### Band gaps in crystals of space group P3m1 that contain sulfur, computed values

Using GPAW with HSE06@PBE, band gaps were calculated for 9 crystals of space group P3m1 that contain sulfur. The table gives the results. The crystal structures were relaxed beforehand with PBE+D3(BJ). Mean atomic masses come from the formulas, not from the calculations.

| crystal | mean atomic mass (u) | band gap (eV) |
|---|---|---|
| Al2Ga2Se3S | 57.80 | 1.7 |
| HfSn3SeS7 | 69.83 | 1.4 |
| ZrPtS4 | 69.09 | 1.2 |
| Al5Ga3Te2Se3S3 | 58.27 | 1.2 |
| Mo2Se3S | 76.81 | 1.1 |
| Hf5Se8S2 | 105.89 | 1.0 |
| GaIn5Se5S | 89.23 | 0.8 |
| W2Mo2TeS7 | 75.97 | 0.8 |
| Mo2TeSe2S | 84.92 | 0.8 |

Sorting by band gap puts the crystals roughly, but not strictly, in order of falling mean atomic mass. Not every pair fits. Hf5Se8S2 has 1.0 eV for the band gap and W2Mo2TeS7 has 0.8 eV, but the mean atomic mass of Hf5Se8S2 (105.89 u) is higher than that of W2Mo2TeS7 (75.97 u). Splitting the table, the 3 crystals that contain molybdenum give a mean band gap of 0.9 eV, and the remaining ones 1.2 eV.